The layer spacing, minimum direct gap, energy above the bulk and mean nearest-neighbour distance of sheets that contain sulfur

The table below lists the layer spacing, minimum direct gap, energy above the bulk and mean nearest-neighbour distance of 9 sheets that contain sulfur, all calculated at the vdW-DF-cx level with SIESTA.

```
crystal        form  layer spacing (Å)  minimum direct gap (eV)  energy above the bulk (J/m²)  mean nearest-neighbour distance (Å)
HfS2       4 layers               5.79                      1.8                         0.369                                2.542
WMoS4      2 layers               6.11                      1.7                         0.458                                2.411
PtSnS4     2 layers               5.33                      1.3                         0.386                                2.444
WSeS       2 layers               6.33                      1.3                         0.447                                2.468
In4TeSeS2  2 layers               8.49                      1.2                         0.292                                2.614
PtSnSe3S   2 layers               5.57                      1.1                         0.411                                2.522
Ge2SeS     2 layers               5.24                      1.1                         0.554                                2.510
YBi2SbS6   2 layers               9.12                      1.0                         0.339                                2.704
Sc2Ge2S5   2 layers              15.16                      1.0                         0.357                                2.600
```

Of the crystals in the table, YBi2SbS6 has the largest mean nearest-neighbour distance, at 2.704 Å, and WMoS4 the smallest, at 2.411 Å. Taken as a whole, the table shows the mean nearest-neighbour distance decreasing as the energy above the bulk increases, albeit not in every case. The tendency does not hold for Ge2SeS and PtSnS4. Although the energy above the bulk of Ge2SeS is higher (0.554 J/m² as against 0.386 J/m²), its mean nearest-neighbour distance of 2.510 Å is larger than the 2.444 Å of PtSnS4.